### Calculated values of change in volume per atom and distance to the site's neighbours for point defects in crystals that contain sulfur

The following table gives the change in volume per atom and distance to the site's neighbours for 8 point defects in crystals that contain sulfur. These values come from MACE-MPA-0+D3(BJ) calculations carried out in MACE.

| crystal | crystal structure | defect | change in volume (%) | mean distance to neighbours (Å) |
|---|---|---|---|---|
| Al2GaInS6 | R3 | Cd-doped, cell of 30 atoms | 2.79 | 2.6589 |
| W2SeS3 | P-6m2 | 25% Cl | 0.24 | 2.5354 |
| MoSeS | R3m | 8.33% Cl | 0.39 | 2.5155 |
| MgZnHg2S4 | Pmm2 | 12.5% As | 1.80 | 2.5950 |
| WSeS | P-3m1 | Cl-doped, cell of 24 atoms | 0.14 | 2.4780 |
| WMoS4 | P-6m2 | 25% P | −1.23 | 2.4261 |
| As2S3 | P2_1/c | Cd-doped, cell of 40 atoms | −0.59 | 2.5699 |
| Cu2ZnSnS4 | I-42m | Sb-doped, cell of 32 atoms | 0.79 | 2.5377 |

Where the change in volume per atom is larger, the distance to the site's neighbours is usually larger too. The trend does not hold for MoSeS with 8.33% Cl and Cd-doped As2S3. Although the change in volume per atom of MoSeS with 8.33% Cl is larger (0.39 % compared with −0.59 %), its distance to the site's neighbours is smaller, at 2.5155 Å against 2.5699 Å. The largest distance to the site's neighbours in the set belongs to Cd-doped Al2GaInS6, at 2.6589 Å, while WMoS4 with 25% P has the smallest distance to the site's neighbours, at 2.4261 Å.